Computed values of surface energy, mean nearest-neighbour distance, work function and band gap for films with (11-20) faces that contain sulfur

The following table gives 12 films with (11-20) faces that contain sulfur together with their surface energy, mean nearest-neighbour distance, work function and band gap, as obtained from PBEsol calculations run in VASP.

```json
[
  {"crystal": "CeTiS2(11-20)", "crystal structure": "R-3m", "film": "5.6 Å", "surface energy (J/m²)": 1.09, "mean nearest-neighbour distance (Å)": 2.47, "work function (eV)": 2.78, "band gap (eV)": 0.00},
  {"crystal": "Ti2S2O(11-20)", "crystal structure": "P-6m2", "film": "5.0 Å", "surface energy (J/m²)": 0.98, "mean nearest-neighbour distance (Å)": 2.14, "work function (eV)": 4.50, "band gap (eV)": 0.00},
  {"crystal": "CdSiCS(11-20)", "crystal structure": "P3m1", "film": "5.0 Å", "surface energy (J/m²)": 0.85, "mean nearest-neighbour distance (Å)": 2.01, "work function (eV)": 4.51, "band gap (eV)": 0.00},
  {"crystal": "LiNiSO(11-20)", "crystal structure": "R3m", "film": "9.1 Å", "surface energy (J/m²)": 0.85, "mean nearest-neighbour distance (Å)": 1.96, "work function (eV)": 4.55, "band gap (eV)": 0.00},
  {"crystal": "KNbS2(11-20)", "crystal structure": "P6_3/mmc", "film": "3.4 Å", "surface energy (J/m²)": 0.82, "mean nearest-neighbour distance (Å)": 2.62, "work function (eV)": 3.35, "band gap (eV)": 0.00},
  {"crystal": "NiS(11-20)", "crystal structure": "R3m", "film": "9.4 Å", "surface energy (J/m²)": 0.82, "mean nearest-neighbour distance (Å)": 2.18, "work function (eV)": 5.30, "band gap (eV)": 0.00},
  {"crystal": "Hf2P2S(11-20)", "crystal structure": "P-3m1", "film": "5.6 Å", "surface energy (J/m²)": 0.79, "mean nearest-neighbour distance (Å)": 2.41, "work function (eV)": 4.11, "band gap (eV)": 0.00},
  {"crystal": "CrCuS2(11-20)", "crystal structure": "R3m", "film": "5.2 Å", "surface energy (J/m²)": 0.78, "mean nearest-neighbour distance (Å)": 2.23, "work function (eV)": 4.98, "band gap (eV)": 0.00},
  {"crystal": "CrAgS2(11-20)", "crystal structure": "R3m", "film": "5.2 Å", "surface energy (J/m²)": 0.77, "mean nearest-neighbour distance (Å)": 2.31, "work function (eV)": 4.99, "band gap (eV)": 0.00},
  {"crystal": "RbSmS2(11-20)", "crystal structure": "R-3m", "film": "6.2 Å", "surface energy (J/m²)": 0.65, "mean nearest-neighbour distance (Å)": 2.83, "work function (eV)": 3.75, "band gap (eV)": 0.00},
  {"crystal": "Pb5TeSe2S2(11-20)", "crystal structure": "R-3m", "film": "6.5 Å", "surface energy (J/m²)": 0.57, "mean nearest-neighbour distance (Å)": 2.83, "work function (eV)": 4.31, "band gap (eV)": 0.00},
  {"crystal": "Sn2SeS(11-20)", "crystal structure": "R-3m", "film": "6.2 Å", "surface energy (J/m²)": 0.55, "mean nearest-neighbour distance (Å)": 2.79, "work function (eV)": 4.17, "band gap (eV)": 0.00}
]
```

CeTiS2(11-20) stands out with the highest surface energy in the table (1.09 J/m²), while the lowest surface energy belongs to Sn2SeS(11-20) (0.55 J/m²). The surface energy runs against the mean nearest-neighbour distance here. In most pairs of crystals, the one with the larger mean nearest-neighbour distance has the lower surface energy. Not every pair follows this pattern. Compare CeTiS2(11-20) and NiS(11-20): CeTiS2(11-20) has the larger mean nearest-neighbour distance, 2.47 Å to 2.18 Å, and still its surface energy, 1.09 J/m², is higher than the 0.82 J/m² of NiS(11-20).